### Crystals of three elements and their formation energy and volume per atom

Below you'll find formation energy and volume per atom for 14 crystals of three elements. These are calculated values. I used UPET 0.3.1 with PET-MAD-S 1.6.

```
crystal    structure  formation energy (eV/atom)  volume per atom (Å³)
Cs2BrCl         P4mm                      -2.198                 37.75
Mg10AlIn3         Cm                      -0.099                 22.44
Cu6GeSn         Pmm2                       0.032                 13.19
Ta2Nb3N5        R-3m                      -1.081                 10.77
Al5GaN6         P3m1                      -1.485                 10.57
ZrHf3Si4          Pm                      -0.891                 17.12
Lu3InC         Pm-3m                      -0.720                 21.32
Al2GaH9        P-3m1                       0.090                  9.97
Al7GaAs8          Pm                      -0.594                 22.90
Hf2Si3Ge5      I-4m2                       0.306                 24.17
Mg3SeS2           R3                      -1.605                 23.88
K2AgAs      P6_3/mmc                      -0.374                 28.91
NaAlGa        P4/nmm                      -0.126                 21.36
Hf2TiN2         P2/m                      -1.594                 13.02
```

The volume per atom ranges from 9.97 Å³ for Al2GaH9 to 37.75 Å³ for Cs2BrCl. I see no clear link between formation energy and volume per atom in this table. Of these crystals, 3 contain nitrogen. Their mean volume per atom is 11.45 Å³, against 22.09 Å³ for the rest.